For 10 films that contain hafnium I ran PBE calculations in CP2K 2026.2 to get the work function and density of states near the Fermi level. The values are in the table. Geometries: relaxed earlier with PBEsol, then kept fixed for these calculations.

```
crystal           crystal structure                     film  work function (eV)  DOS within 0.2 eV of the Fermi level (states/eV per atom)
LuZrHf2(11-20)                P-6m2                    6.4 Å               3.073                                                       1.17
Hf2TaC3(001)                 I4/mmm                   20.4 Å               3.590                                                       0.19
HfTa2C3(110)                 I4/mmm                    4.5 Å               3.239                                                       0.35
HfTiSi2Ge2(110)                F222                    6.5 Å               4.588                                                       0.44
HfCd(110)                    P4/nmm                    8.6 Å               3.687                                                       0.77
ZrHf2CN2(10-10)               P-3m1                    5.6 Å               3.783                                                       0.50
ZrHfCN(11-20)                  P3m1                    6.4 Å               3.420                                                       0.52
HfTa2Pt2Si4(001)                  –  13 Å, Pt at the surface               4.870                                                       0.56
Hf2Al3Cu(010)                    Cm                    6.4 Å               4.463                                                       0.69
Hf4CN(010)                     Cmmm                    3.8 Å               3.630                                                       0.92
```

There is no clear trend linking the work function to the density of states near the Fermi level across these rows. The work function hardly separates Hf2TaC3(001) from Hf4CN(010) (3.590 eV against 3.630 eV), while the density of states near the Fermi level does: 0.19 states/eV per atom against 0.92 states/eV per atom.